The values in this table are calculated minimum direct gap and lattice parameter c for 14 crystals of space group R-3c that contain oxygen, obtained with LDA as implemented in VASP.

```
crystal    minimum direct gap (eV)   c (Å)
Cr2O3                          0.8  13.837
LiBiO3                         0.9  14.111
In2O3                          1.3  14.395
LiNbO3                         2.7  13.557
Sr3MgPtO6                      2.8  11.011
Ga2O3                          3.3  13.327
NaNO3                          3.3  15.414
SrZrO3                         3.7  13.967
LaLuO3                         3.8  14.065
LaAlO3                         3.9  12.949
La2O3                          3.9  15.152
ScAlO3                         4.0  12.278
Sc2O3                          4.3  14.007
Y2O3                           4.6  14.780
```

Within this table, the lattice parameter c does not follow the minimum direct gap in any clear way. The series Sc2O3 4.3 eV, Y2O3 4.6 eV, La2O3 3.9 eV shows no consistent rise or fall in the minimum direct gap down the group. The largest minimum direct gap in the table belongs to Y2O3, at 4.6 eV, and the smallest to Cr2O3, at 0.8 eV.